**Table of minimum direct gaps for crystals that contain nitrogen**

The table lists minimum direct gaps for 9 crystals that contain nitrogen, calculated at the PBEsol level with CP2K. Before these calculations, all structures had been relaxed with LDA. The formula alone fixes the mean atomic mass, so this column is not a computed result.

| crystal | structure | mean atomic mass (u) | minimum direct gap (eV) |
|---|---|---|---|
| Y6ScInN8 | C2/m | 50 | 0.63 |
| RbKH4N2 | Pm | 20 | 2.27 |
| Y6ScGaN8 | C2/m | 48 | 0.50 |
| Si2GeN4 | Pm | 26 | 4.07 |
| Ge5SnN8 | R-3m | 42 | 1.60 |
| KTlH4N2 | Pm | 34 | 1.41 |
| Al4GaInN6 | P3m1 | 31 | 1.59 |
| Al4InBN6 | P3m1 | 26 | 1.46 |
| KNaH4N2 | Pm | 12 | 2.01 |

The minimum direct gap ranges from 0.50 eV for Y6ScGaN8 to 4.07 eV for Si2GeN4. As a rule, though not strictly, the mean atomic mass falls as the minimum direct gap rises in this table. Compare Si2GeN4 with KNaH4N2: the minimum direct gap is 4.07 eV against 2.01 eV, while the mean atomic mass is 26 u against 12 u, so the mean atomic mass of Si2GeN4 is higher despite its larger minimum direct gap.